Point defects in crystals that contain iridium, calculated distance to the site's neighbours and change in volume per atom

For 13 point defects in crystals that contain iridium, the distance to the site's neighbours and change in volume per atom were calculated with PET-OMat-S in UPET and are given in the table.

| crystal | crystal structure | defect | mean distance to neighbours (Å) | change in volume (%) |
|---|---|---|---|---|
| IrSi | Pnma | As-doped, cell of 32 atoms | 2.63 | 1.04 |
| AlIr | CsCl type | 3.12% Pb | 2.72 | 1.50 |
| Al4CuIr | I422 | Ni-doped, cell of 24 atoms | 2.53 | −1.72 |
| Al2CoIr | P4/mmm | 25% Ga | 2.73 | 0.82 |
| Ir | fcc | Hf-doped, cell of 27 atoms | 2.75 | 1.23 |
| LiGa2Ir | I4/mmm | 25% Pd, +1.5% biaxial strain in the (001) plane | 2.84 | 0.94 |
| LaIrSi3 | I4mm | Al-doped, cell of 25 atoms | 2.64 | 0.76 |
| Cr3Fe3Ir2 | P-6m2 | Ni-doped, cell of 24 atoms | 2.56 | 0.09 |
| Ir3S8 | R-3 | N-doped, cell of 33 atoms | 2.03 | −1.77 |
| Al4NiIr2Ru | R-3m | 6.25% Fe | 2.60 | 0.03 |
| Al8Co3Ir5 | Amm2 | 20% Pd | 2.62 | 0.81 |
| IrSb3 | Im-3 | S-doped, cell of 32 atoms | 2.74 | −0.99 |
| Ga3In5Ir4 | P-43m | Sn-doped, cell of 24 atoms | 2.74 | 1.32 |

Where the distance to the site's neighbours is larger, the change in volume per atom is mostly larger too. S-doped IrSb3 goes against this: its distance to the site's neighbours is larger than that of As-doped IrSi (2.74 Å against 2.63 Å), yet its change in volume per atom is smaller (−0.99 % against 1.04 %). Of all entries, LiGa2Ir with 25% Pd has the largest distance to the site's neighbours, at 2.84 Å, and N-doped Ir3S8 the smallest, at 2.03 Å.